## Lattice parameter b, minimum optical phonon frequency and Young's modulus for crystals of space group P2/m that contain palladium, as calculated

For 9 crystals of space group P2/m that contain palladium, the table gives the lattice parameter b, minimum optical phonon frequency and Young's modulus. These are calculated values, obtained with EAM in LAMMPS 22 Jul 2025.

| crystal | b (Å) | min. optical phonon at Γ (cm⁻¹) | Young's modulus (GPa) |
|---|---|---|---|
| Fe3Ag4Pd3Pt2 | 3.847 | 58 | 155.9 |
| Fe2Ni8PdPt | 3.583 | 62 | 173.1 |
| Fe3CoPd8 | 3.811 | 65 | 161.3 |
| FeNiPd2 | 2.666 | 76 | 136.9 |
| Co2AgPd | 2.693 | 77 | 154.7 |
| CoPd2Pt | 2.701 | 77 | 195.3 |
| CoNiPdPt | 2.644 | 78 | 166.3 |
| CoNiPd2 | 2.667 | 83 | 152.2 |
| FeCoPd2 | 2.665 | 84 | 157.6 |

Of all the crystals in the table, FeCoPd2 has the highest minimum optical phonon frequency, 84 cm⁻¹, and Fe3Ag4Pd3Pt2 the lowest, 58 cm⁻¹. In most of the table, the minimum optical phonon frequency falls as the lattice parameter b rises, so that a larger lattice parameter b tends to come with a lower minimum optical phonon frequency. Co2AgPd and FeNiPd2 go against this. Although Co2AgPd has the larger lattice parameter b of the two (2.693 Å and 2.666 Å), its minimum optical phonon frequency of 77 cm⁻¹ is higher than the 76 cm⁻¹ of FeNiPd2. The mean minimum optical phonon frequency is 77 cm⁻¹ for the 6 crystals that contain cobalt and 65 cm⁻¹ for all the others.